Crystals that contain barium: minimum direct gap and volume per atom

The minimum direct gap and volume per atom shown below were not measured but calculated, with PBE in VASP, for 20 crystals that contain barium. We should keep in mind that the mean atomic mass is fixed by the formula and is therefore not a calculated result.

| crystal | minimum direct gap (eV) | mean atomic mass (u) | volume per atom (Å³) |
|---|---|---|---|
| Ba2O3 (I4_1md) | 3.173 | 64.53 | 19.757 |
| BaCl2 (Pnma) | 5.148 | 69.41 | 30.353 |
| BaS2 (I4/mmm) | 1.663 | 67.15 | 30.651 |
| BaCu2PBr (I4mm) | 0.688 | 75.06 | 24.849 |
| BaMgI2F2 (Cm) | 2.710 | 75.57 | 28.660 |
| Ba2LaTaO6 (Fm-3m) | 3.460 | 69.05 | 16.797 |
| Ba2CdB6O12 (R-3) | 4.652 | 30.66 | 12.835 |
| BaCaMg2O4 (P4/mmm) | 0.619 | 36.25 | 14.610 |
| Ba3CaF8 (Pm-3m) | 6.223 | 50.34 | 18.591 |
| BaSrZrHfO6 (F-43m) | 3.401 | 59.07 | 14.653 |
| BaPbTeSe (R3m) | 1.599 | 137.78 | 36.748 |
| BaCaHf2O6 (Fm-3m) | 3.603 | 63.04 | 14.330 |
| Ba2YBiO6 (Fm-3m) | 1.961 | 66.85 | 16.335 |
| Ba2H3NO6 (P-62m) | 2.784 | 32.31 | 13.861 |
| CsBa2AsCl2 (P-6m2) | 1.055 | 92.23 | 39.657 |
| Ba2TaBiO6 (R-3) | 2.628 | 76.06 | 16.252 |
| BaZrHfPbO6 (Pmmm) | 3.612 | 71.02 | 14.752 |
| BaZrSnPbO6 (F-43m) | 3.076 | 65.05 | 14.623 |
| BaZrO2F2 (R3m) | 4.126 | 49.76 | 15.193 |
| BaHfO2F2 (R3m) | 4.606 | 64.30 | 14.935 |

Of all the crystals listed, CsBa2AsCl2 has the largest volume per atom (39.657 Å³) and Ba2CdB6O12 the smallest (12.835 Å³). The mean atomic mass and the volume per atom generally go up together here: where the mean atomic mass is higher, the volume per atom is usually larger too. The comparison of Ba2TaBiO6 with BaS2 goes against the trend. Although Ba2TaBiO6 has the higher mean atomic mass of the two, 76.06 u rather than 67.15 u, its volume per atom is smaller: 16.252 Å³ against 30.651 Å³. Averaged over the 13 crystals that contain oxygen, the volume per atom is 15.303 Å³. For all the other crystals, the average is 29.930 Å³.

Keep in mind that PBE tends to overestimate volumes a little, which makes the densities come out slightly too low.